# Lattice parameter a and density of crystals of the Cu3Au type that contain molybdenum

Calculations with PBE in VASP 6.6.1 gave the lattice parameter a and density of 15 crystals of the Cu3Au type that contain molybdenum, which are collected in the table. The column for mean atomic mass is obtained from the formula of each crystal and not from the calculations.

\begin{tabular}{lrrr}
\hline
crystal & a (Å) & mean atomic mass (u) & density (g/cm³) \\
\hline
Tl3Mo & 4.534 & 177.3 & 12.63 \\
WMo3 & 4.022 & 117.9 & 12.04 \\
Mo3Bi & 4.142 & 124.2 & 11.59 \\
Mo3C & 3.760 & 75.0 & 9.40 \\
CrMo3 & 3.927 & 85.0 & 9.32 \\
Mo3N & 3.804 & 75.5 & 9.11 \\
VMo3 & 3.962 & 84.7 & 9.04 \\
Mo3H & 3.801 & 72.2 & 8.73 \\
Mo3Si & 3.917 & 79.0 & 8.73 \\
MoSb3 & 4.526 & 115.3 & 8.26 \\
SrMo3 & 4.286 & 93.9 & 7.92 \\
NaMo3 & 4.040 & 77.7 & 7.83 \\
MoAs3 & 4.130 & 80.2 & 7.58 \\
Pr3Mo & 4.871 & 129.7 & 7.45 \\
MoBr3 & 4.463 & 83.9 & 6.27 \\
\hline
\end{tabular}

The lattice parameter a ranges from 3.760 Å for Mo3C to 4.871 Å for Pr3Mo. The data show that a higher mean atomic mass is usually found alongside a larger lattice parameter a. An exception is found in MoBr3 and WMo3: the lattice parameter a of MoBr3 is larger (4.463 Å against 4.022 Å), but its mean atomic mass of 83.9 u is lower than the 117.9 u of WMo3. NaMo3 and CrMo3 form a further pair that does not follow the tendency. For NaMo3 the lattice parameter a is 4.040 Å and for CrMo3 it is 3.927 Å, so the lattice parameter a of NaMo3 is larger. The mean atomic mass of NaMo3, 77.7 u, is still lower than that of CrMo3, 85.0 u. Mo3Bi and MoAs3 have nearly the same lattice parameter a (4.142 Å and 4.130 Å) but clearly different values of mean atomic mass (124.2 u and 80.2 u). With PBE, calculated volumes are usually a little too large, and the densities correspondingly a little too small.